Calculations with PBE in GPAW 26.7.0 give the effective electron mass, formation energy, effective hole mass and band gap of the 14 crystals that contain sodium listed here.

\begin{tabular}{lrrrrr}
\hline
crystal & structure & electron mass (mₑ) & formation energy (eV/atom) & hole mass (mₑ) & band gap (eV) \\
\hline
NaCaIn3P4 & P-43m & 0.069 & -0.3574 & 0.21 & 0.5 \\
NaAlAsI & Fmmm & 0.157 & -0.5040 & 1.09 & 1.1 \\
NaLiH2S2 & Pccm & 0.441 & -0.7239 & 1.27 & 3.4 \\
NaLi4Ag3Se4 & P-43m & 0.121 & -0.7691 & 0.30 & 0.7 \\
Na2LiGa3Se3S3 & P31c & 0.433 & -0.7810 & 0.47 & 1.0 \\
Ba2NaLiBi2 & P-62m & 0.080 & -0.7978 & 0.15 & 0.4 \\
Na3BiSe3 & P2\_13 & 0.907 & -0.8470 & 1.65 & 1.8 \\
Na2ZnSe2 & Ibam & 0.185 & -0.9387 & 0.53 & 1.8 \\
Na2Li2TeSe & R3m & 0.256 & -1.0143 & 0.63 & 2.1 \\
Na2NiCl4 & Pbam & 2.478 & -1.3095 & 2.30 & 1.2 \\
BaNa2S2 & P-3m1 & 0.291 & -1.4918 & 0.96 & 2.9 \\
NaBr & CsCl type & 0.295 & -1.5088 & 1.04 & 2.9 \\
Na4Br3Cl & Pm-3m & 0.342 & -1.6998 & 1.11 & 4.3 \\
Na2SrSnO4 & P-6m2 & 0.449 & -1.7423 & 2.91 & 0.4 \\
\hline
\end{tabular}

As a rule, the crystals with the larger effective electron mass are also those whose effective hole mass is larger. The trend does not hold everywhere. Compared with NaAlAsI, Na2LiGa3Se3S3 has a larger effective electron mass (0.433 mₑ against 0.157 mₑ), but its effective hole mass is smaller (0.47 mₑ against 1.09 mₑ).

Of the crystals in the table, Na2NiCl4 has the largest effective electron mass at 2.478 mₑ, and NaCaIn3P4 has the smallest, at 0.069 mₑ. With 0.441 mₑ and 0.449 mₑ, NaLiH2S2 and Na2SrSnO4 are nearly matched in effective electron mass. In effective hole mass, however, they differ clearly: 1.27 mₑ for NaLiH2S2 and 2.91 mₑ for Na2SrSnO4.